Calculated outward shift of the neighbours and defect formation energy of hafnium vacancies

The table below lists the outward shift of the neighbours and defect formation energy of 9 hafnium vacancies, calculated with MACE-MPA-0 in MACE 0.3.16.

```
crystal	crystal structure	defect	mean outward shift of neighbours (Å)	defect formation energy (eV)
HfZn2	cubic Laves	Hf vacancy, cell of 23 atoms	-0.01	1.24
ZrHfN2	P-6m2	Hf vacancy, cell of 35 atoms	0.11	3.49
HfPd3	P6_3/mmc	Hf vacancy (site 1 of 2), cell of 31 atoms	-0.02	4.07
HfIr3	Cu3Au type	Hf vacancy, cell of 31 atoms	-0.09	5.71
HfTa2C3	P-3m1	Hf vacancy, cell of 23 atoms	0.06	5.88
Hf4C3N	Pm-3m	Hf vacancy (next to 4 C and 2 N), cell of 31 atoms	0.09	6.42
ZrHfO4	P-4m2	Hf vacancy, +2.4% biaxial strain in the (001) plane, cell of 47 atoms	0.36	15.42
ZrHf3O8	P-4m2	Hf vacancy (site 1 of 2), cell of 47 atoms	0.35	15.99
HfSnO4	P2_1/m	Hf vacancy, cell of 23 atoms	0.14	16.36
```

As a rule, though with some exceptions, the crystals with the higher defect formation energies also have the larger outward shifts of the neighbours. For the Hf vacancy in HfIr3 (defect formation energy 5.71 eV, outward shift of the neighbours −0.09 Å) and the Hf vacancy in HfZn2 (defect formation energy 1.24 eV, outward shift of the neighbours −0.01 Å), the tendency fails: the higher defect formation energy belongs to the Hf vacancy in HfIr3, yet its outward shift of the neighbours is smaller.

Likewise, the Hf vacancy in HfTa2C3 has a higher defect formation energy than the Hf vacancy in ZrHfN2 (5.88 eV and 3.49 eV), and yet the outward shift of the neighbours of the Hf vacancy in HfTa2C3, 0.06 Å, is smaller than that of the Hf vacancy in ZrHfN2, 0.11 Å. The 3 crystals that contain oxygen have a mean defect formation energy of 15.92 eV, and the others one of 4.47 eV. Among these crystals, the Hf vacancy in HfSnO4 has the highest defect formation energy, at 16.36 eV, and the Hf vacancy in HfZn2 the lowest, at 1.24 eV.